# Computed distance to the site's neighbours and density of states near the Fermi level of point defects in crystals that contain germanium

Here are the distance to the site's neighbours and density of states near the Fermi level for 14 point defects in crystals that contain germanium. All values were calculated with rSCAN, using VASP 6.6.1.

| crystal | crystal structure | defect | mean distance to neighbours (Å) | DOS within 0.4 eV of the Fermi level (states/eV per atom) |
|---|---|---|---|---|
| GeSnPb2 | R3m | 25% Sb | 2.9946 | 0.23 |
| Ti3GeC2 | P6_3/mmc | In-doped, cell of 48 atoms | 2.9626 | 0.29 |
| Si2Ge3Sn5 | Cm | 16.7% Al | 2.5787 | 0.15 |
| Mo4SiGe7 | Pm | 14.3% Al | 2.6120 | 0.27 |
| W3Mo2Si6Ge4 | I4mm | 25% As | 2.7400 | 0.22 |
| Ni5Pt3Si2Ge2 | P3m1 | 11.1% Zn | 2.7464 | 0.33 |
| Pd6SiGe2 | P-6 | 25% Ga | 2.4478 | 0.26 |
| VGe3 | Pm-3n | 16.7% Si | 2.9167 | 0.49 |
| Si6GeC5 | Pmm2 | 16.7% Ga | 1.9910 | 0.20 |
| NbMoSi2Ge2 | Pm | 25% In | 2.8952 | 0.46 |
| Ti2SiGe | C2/m | 25% As | 2.8857 | 0.53 |
| Ge4Sn | I-4m2 | 12.5% Sb | 2.7719 | 0.29 |
| Si7Ge3C4 | Imm2 | 25% N | 2.0745 | 0.20 |
| Si2Ge5Sn | P3m1 | As-doped, cell of 32 atoms | 2.5151 | 0.15 |

As a rule, a larger distance to the site's neighbours goes with a higher density of states near the Fermi level in this table, with some exceptions. GeSnPb2 with 25% Sb and Ni5Pt3Si2Ge2 with 11.1% Zn go against this. The distance to the site's neighbours of GeSnPb2 with 25% Sb is larger (2.9946 Å against 2.7464 Å), but its density of states near the Fermi level is lower than that of Ni5Pt3Si2Ge2 with 11.1% Zn (0.23 states/eV per atom against 0.33 states/eV per atom).